Below you'll find 13 point defects in crystals that contain barium with their defect formation energy and density of states near the Fermi level. These are calculated values. The method was PBE, run in CP2K.

| crystal | crystal structure | defect | defect formation energy (eV) | DOS within 0.4 eV of the Fermi level (states/eV per atom) |
|---|---|---|---|---|
| Ba6NaSc | P-6m2 | Na-on-Ba antisite (site 1 of 2), cell of 24 atoms | 0.0 | 1.81 |
| BaSrAl7Ge | P4mm | O interstitial, cell of 31 atoms | -4.1 | 0.31 |
| BaPd2 | cubic Laves | Ba vacancy, cell of 23 atoms | -0.3 | 0.39 |
| BaSrPd4As4 | C2/m | As vacancy (site 1 of 2), cell of 29 atoms | 1.4 | 0.47 |
| BaAl9Fe2 | P6/mmm | Fe vacancy, cell of 23 atoms | 1.4 | 0.41 |
| BaPtSb | P-6m2 | Sb vacancy, cell of 23 atoms | 2.6 | 0.57 |
| BaBiO3 | C2/m | Bi vacancy (site 1 of 2), cell of 29 atoms | 4.4 | 0.11 |
| BaAl4 | Immm | Al vacancy (5-fold site), −3% biaxial strain in the (100) plane, cell of 24 atoms | 0.8 | 0.33 |
| Ba3C | P6_3/mcm | H interstitial, cell of 25 atoms | -0.8 | 0.79 |
| BaCaNb2O6 | Amm2 | O interstitial, cell of 31 atoms | -1.7 | 0.21 |
| BaCaGa4P4 | P-3m1 | Ca interstitial, cell of 31 atoms | 0.2 | 0.19 |
| Ba2ZrNbO6 | Fm-3m | O vacancy, cell of 29 atoms | 6.3 | 0.29 |
| BaHfAl4 | R3m | Al-on-Hf antisite, +1% biaxial strain in the (111) plane, cell of 24 atoms | 0.3 | 0.52 |

There is no clear link between density of states near the Fermi level and defect formation energy among these crystals. The density of states near the Fermi level of the Na-on-Ba antisite in Ba6NaSc is the highest here, 1.81 states/eV per atom. The density of states near the Fermi level of the Bi vacancy in BaBiO3 is the lowest, 0.11 states/eV per atom. The defects are neutral. Their energies are for atoms exchanged with the pure elements.